The ionisation energy, surface energy and electron affinity tabulated here were calculated for 6 films with (110) faces. The calculations used PBEsol and were run in Quantum ESPRESSO.

```
crystal        crystal structure    film  ionisation energy (eV)  surface energy (J/m²)  electron affinity (eV)
CaC2(110)                 I4/mmm  13.5 Å                    4.91                    0.4                   3.772
CsSrCl3(110)                Cmcm   4.1 Å                    6.45                    0.3                   2.202
LiCl(110)              rock salt   7.2 Å                    6.78                    0.4                   1.608
HfTiO4(110)               Pmc2_1  10.7 Å                    7.41                    0.5                   4.235
Cd2As2O7(110)               C2/m   5.5 Å                    7.50                    0.6                   5.439
LiAlF4(110)                P-43m   8.8 Å                    9.65                    0.3                   3.048
```

Crystals with a higher surface energy tend, on the whole, to have a larger electron affinity as well. One departure from the trend involves LiCl(110) and LiAlF4(110). The surface energy is 0.4 J/m² for LiCl(110) and 0.3 J/m² for LiAlF4(110), whereas the electron affinity is 1.608 eV and 3.048 eV respectively, so the electron affinity of LiCl(110) is smaller despite its higher surface energy.